For 13 point defects in crystals that contain lead, the table gives the maximum gap near the Fermi level and maximum shift of a host atom as calculated with r2SCAN in VASP 6.6.1.

\begin{tabular}{lrrrr}
\hline
crystal & crystal structure & defect & max. gap near the Fermi level (eV) & max. shift of a host atom (Å) \\
\hline
NbAlPb2O6 & Pmm2 & Pb vacancy, cell of 29 atoms & 1.536 & 0.75 \\
ZrTiPb2O6 & P4mm & Li interstitial, cell of 31 atoms & 2.497 & 0.53 \\
PbSnS2 & Amm2 & Pb vacancy, cell of 23 atoms & 1.012 & 0.35 \\
SnPb4S5 & Immm & Pb vacancy (site 2 of 2), cell of 29 atoms & 0.663 & 0.35 \\
PbSb2O6 & P-31m & O vacancy, cell of 26 atoms & 1.840 & 0.28 \\
PbSe & rock salt & F interstitial, cell of 33 atoms & 0.721 & 0.28 \\
Si5PbC6 & Pm & Si-on-C antisite (site 3 of 6), cell of 24 atoms & 0.358 & 0.26 \\
MgPb2Se2S & P-3m1 & H interstitial, cell of 25 atoms & 0.666 & 0.25 \\
Pb2TeS & R-3m & S-on-Te antisite, cell of 28 atoms & 0.978 & 0.24 \\
Pb3SeS2 & P-3m1 & Pb vacancy (next to 3 S and 3 Se), cell of 23 atoms & 0.729 & 0.17 \\
CdPbTeSe & R3m & Te-on-Se antisite, cell of 28 atoms & 0.275 & 0.11 \\
PbS & rock salt & Pb vacancy, cell of 31 atoms & 0.667 & 0.08 \\
PbCl2 & fluorite & Cl vacancy, cell of 23 atoms & 2.994 & 0.04 \\
\hline
\end{tabular}

Of all entries, the Pb vacancy in NbAlPb2O6 shows the largest maximum shift of a host atom (0.75 Å), while the Cl vacancy in PbCl2 shows the smallest maximum shift of a host atom (0.04 Å). We see no clear link between the maximum shift of a host atom and the maximum gap near the Fermi level here. Splitting the table, we find a mean maximum shift of a host atom of 0.52 Å among the 3 crystals that contain oxygen and 0.21 Å among the remaining ones.